## Worked example with films that contain molybdenum and their surface energy and mean nearest-neighbour distance

Each row of the table below is one of 9 films that contain molybdenum. The columns give the surface energy and mean nearest-neighbour distance, which we calculated with PET-OMAD-S in UPET.

```
crystal       crystal structure    film  surface energy (J/m²)  mean nearest-neighbour distance (Å)
MoSiO4(100)                Cmmm  12.7 Å                  1.595                               1.8048
TaMo4(110)                 I4/m  14.9 Å                  3.325                               2.6455
TaWMo(010)                 Fmm2  11.3 Å                  3.028                               2.7048
Pt2Mo(001)                 Immm  12.4 Å                  2.418                               2.6931
MoN(10-10)             P6_3/mmc  12.4 Å                  1.852                               2.1164
WMoN2(11-20)              P-6m2   5.7 Å                  1.974                               2.0715
HfMoAs4(010)                 Cm   6.7 Å                  1.520                               2.5603
W4Mo3(110)               I4/mmm   6.7 Å                  3.351                               2.6626
WMoSi4(110)              P4/mmm   4.6 Å                  2.231                               2.5110
```

The mean nearest-neighbour distance was largest for TaWMo(010) at 2.7048 Å and smallest for MoSiO4(100) at 1.8048 Å. When we sorted the crystals by mean nearest-neighbour distance, the surface energy mostly rose along with it: where the mean nearest-neighbour distance was larger, the surface energy was usually higher too. The trend breaks for HfMoAs4(010) and WMoN2(11-20). Although the mean nearest-neighbour distance of HfMoAs4(010) is larger (2.5603 Å, compared with 2.0715 Å for WMoN2(11-20)), the surface energy of HfMoAs4(010) is lower (1.520 J/m², compared with 1.974 J/m²). Pt2Mo(001) and W4Mo3(110) had nearly the same mean nearest-neighbour distance (2.6931 Å and 2.6626 Å), but their surface energy differed clearly: 2.418 J/m² against 3.351 J/m².